Results for crystals that contain arsenic: minimum direct gaps

The following values are calculated, not measured: minimum direct gaps for 19 crystals that contain arsenic, obtained with SCAN in GPAW. The crystal structures had been relaxed with r2SCAN before these calculations. The mean atomic mass requires no calculation beyond the formula itself. As a caveat, the calculations do not demonstrate that all of these crystals can be produced. Some of them have so far been described only on paper.

| crystal | mean atomic mass (u) | minimum direct gap (eV) |
|---|---|---|
| LiAsH6 (R-3) | 11.0 | 0.9 |
| LiAsF6 (R-3) | 24.5 | 6.5 |
| LiAsCl6 (R-3) | 36.8 | 1.5 |
| CsMg4AsN2 (P4/mmm) | 41.6 | 0.8 |
| ScAl2B5As8 (Cm) | 47.0 | 0.4 |
| AlAs (zinc blende) | 51.0 | 2.5 |
| Ga3AsP2 (I-4m2) | 57.7 | 1.7 |
| ScAg2AsS4 (P2/m) | 58.0 | 0.9 |
| Al2InAs2P (Imm2) | 58.3 | 1.7 |
| Al3SbAs2 (P3m1) | 58.8 | 1.0 |
| GaAlAs2 (P-4m2) | 61.6 | 1.4 |
| Ga8As5P3 (Amm2) | 64.1 | 1.3 |
| Ga3As2P (Imm2) | 65.0 | 1.2 |
| AlInAs2 (R3m) | 72.9 | 0.9 |
| BaZnAsF (P4/nmm) | 74.2 | 0.5 |
| In6AsP5 (C222) | 76.6 | 0.7 |
| BaCdAsF (P4/nmm) | 85.9 | 1.2 |
| NbRuAs (half-Heusler) | 89.6 | 1.9 |
| CsAsI4 (Cmmm) | 119.2 | 1.2 |

I see no clear relation between the minimum direct gap and the mean atomic mass in this table.